# Calculated electron affinity and minimum direct gap for films with (10-10) faces that contain nitrogen

In this experiment 10 films with (10-10) faces that contain nitrogen were calculated with HSE06@PBE in GPAW, and their electron affinity and minimum direct gap are set out below. The structures used here come from an earlier relaxation carried out with PBE.

| crystal | crystal structure | film | electron affinity (eV) | minimum direct gap (eV) |
|---|---|---|---|---|
| AlIn5N6(10-10) | P31m | 10.5 Å | 4.69 | 1.34 |
| In2AsN(10-10) | – | 8 Å, N at the surface | 4.56 | 0.90 |
| AlGa2In3N6(10-10) | P31m | 10.1 Å | 4.40 | 1.72 |
| Ga3InN4(10-10) | – | 11 Å, In at the surface | 4.21 | 1.39 |
| GaN(10-10) | – | 11 Å, Ga at the surface | 3.88 | 2.67 |
| AlGa5N6(10-10) | P31m | 9.6 Å | 3.63 | 3.15 |
| Al5InN6(10-10) | P31m | 4.8 Å | 3.62 | 2.83 |
| AlN(10-10) | wurtzite | 8.1 Å | 2.78 | 3.83 |
| Al5GaN6(10-10) | P31m | 9.4 Å | 2.73 | 4.03 |
| BN(10-10) | wurtzite | 15.5 Å | 1.99 | 6.23 |

Sorting the table by minimum direct gap shows the electron affinity decreasing for the most part. The tendency fails for AlIn5N6(10-10) relative to In2AsN(10-10): the minimum direct gap is larger for AlIn5N6(10-10) (1.34 eV, as against 0.90 eV), whereas the electron affinity is larger (4.69 eV, as against 4.56 eV).